## Computed maximum gap near the Fermi level and maximum atomic spin moment of selected point defects in crystals that contain sodium

The following maximum gap near the Fermi level and maximum atomic spin moment of 8 point defects in crystals that contain sodium come from calculations I ran in VASP with r2SCAN. I took the structures from an earlier relaxation at the PBEsol level.

| crystal | crystal structure | defect | max. gap near the Fermi level (eV) | max. spin moment of an atom (μB) |
|---|---|---|---|---|
| Na2SO4 | Cmcm | Na vacancy (4-fold site), cell of 27 atoms | 5.960 | 0.086 |
| NaInO2 | R-3m | Na vacancy, cell of 27 atoms | 2.738 | 0.093 |
| Na3CaLuSe4 | P-43m | Na-on-Lu antisite, cell of 36 atoms | 2.970 | 0.198 |
| NaBr | rock salt | Pb-doped, cell of 32 atoms | 4.415 | 0.479 |
| NaInSe2 | R-3m | 25% Ti | 0.886 | 0.775 |
| Na2Mn3O7 | P-1 | N-doped, cell of 24 atoms | 1.155 | 2.847 |
| NaFeO2 | P4_12_12 | Fe vacancy, cell of 31 atoms | 1.203 | 3.766 |
| Na14Mn2O9 | P-3 | P-doped, cell of 25 atoms | 0.273 | 4.011 |

I see a general tendency for the maximum atomic spin moment to decrease as the maximum gap near the Fermi level increases. Pb-doped NaBr and the Na vacancy in NaInO2 go against this: Pb-doped NaBr has the larger maximum gap near the Fermi level of the two (4.415 eV against 2.738 eV), yet its maximum atomic spin moment is larger (0.479 μB against 0.093 μB). The maximum gap near the Fermi level is largest for the Na vacancy in Na2SO4 and smallest for P-doped Na14Mn2O9.